This table holds calculated density and volume per atom for 8 crystals that contain iridium. The calculations used PBE and were run in VASP 6.6.1. Unlike the other columns, the mean atomic mass follows from the formula alone and needs no calculation.

```json
[
  {"crystal": "YCoIrSi2 (I-4m2)", "density (g/cm³)": 8.37, "volume per atom (Å³)": 15.719, "mean atomic mass (u)": 79},
  {"crystal": "Al4NiCu2Ir (Cmmm)", "density (g/cm³)": 7.67, "volume per atom (Å³)": 13.158, "mean atomic mass (u)": 61},
  {"crystal": "NiIrSiGe (Pmm2)", "density (g/cm³)": 10.77, "volume per atom (Å³)": 13.559, "mean atomic mass (u)": 88},
  {"crystal": "ZrIr2 (cubic Laves)", "density (g/cm³)": 15.44, "volume per atom (Å³)": 17.051, "mean atomic mass (u)": 159},
  {"crystal": "NiIr11 (P-6m2)", "density (g/cm³)": 21.00, "volume per atom (Å³)": 14.321, "mean atomic mass (u)": 181},
  {"crystal": "Li4IrRuO6 (C2)", "density (g/cm³)": 6.26, "volume per atom (Å³)": 9.218, "mean atomic mass (u)": 35},
  {"crystal": "NbIrW2O8 (Cmmm)", "density (g/cm³)": 9.39, "volume per atom (Å³)": 11.506, "mean atomic mass (u)": 65},
  {"crystal": "CoIr (P4/nmm)", "density (g/cm³)": 16.25, "volume per atom (Å³)": 12.834, "mean atomic mass (u)": 126}
]
```

- Where the volume per atom is larger, the mean atomic mass is mostly higher too.
- An exception to this is YCoIrSi2. Its volume per atom (15.719 Å³) is larger than that of CoIr (12.834 Å³), yet its mean atomic mass (79 u) is lower than the 126 u of CoIr.
- The largest volume per atom in the table belongs to ZrIr2 (17.051 Å³), the smallest to Li4IrRuO6 (9.218 Å³).